## Work function, surface energy and density of states near the Fermi level of films with (010) faces that contain nitrogen

Here are 7 films with (010) faces that contain nitrogen. For each one the table gives the work function, surface energy and density of states near the Fermi level. These are calculated values, from PBEsol runs in Quantum ESPRESSO 7.5.

```
crystal         crystal structure    film  work function (eV)  surface energy (J/m²)  DOS within 0.2 eV of the Fermi level (states/eV per atom)
AlBPN(010)                     Cm   4.6 Å                 4.4                    1.1                                                      0.302
Zr2Hf3N5(010)                Immm   4.5 Å                 2.8                    1.7                                                      0.421
Nb2CrCN2(010)                Imm2   4.3 Å                 3.6                    1.3                                                      0.525
Hf4CN(010)                   Cmmm  11.3 Å                 3.5                    2.3                                                      0.733
Zr4CN(010)                   Cmmm  11.5 Å                 3.2                    2.1                                                      0.796
Zr2HfTiN2(010)               Amm2   3.8 Å                 3.6                    2.4                                                      0.901
TaNbN2(010)                  Pmm2   4.4 Å                 4.0                    3.4                                                      0.963
```

The highest density of states near the Fermi level belongs to TaNbN2(010), with 0.963 states/eV per atom. The lowest density of states near the Fermi level belongs to AlBPN(010), with 0.302 states/eV per atom. On the whole, a crystal with a higher density of states near the Fermi level also has a higher surface energy. This is a tendency, not a law. Compare Nb2CrCN2(010) and Zr2Hf3N5(010). Nb2CrCN2(010) has the higher density of states near the Fermi level, 0.525 states/eV per atom against 0.421 states/eV per atom. But its surface energy, 1.3 J/m², is lower than the 1.7 J/m² of Zr2Hf3N5(010).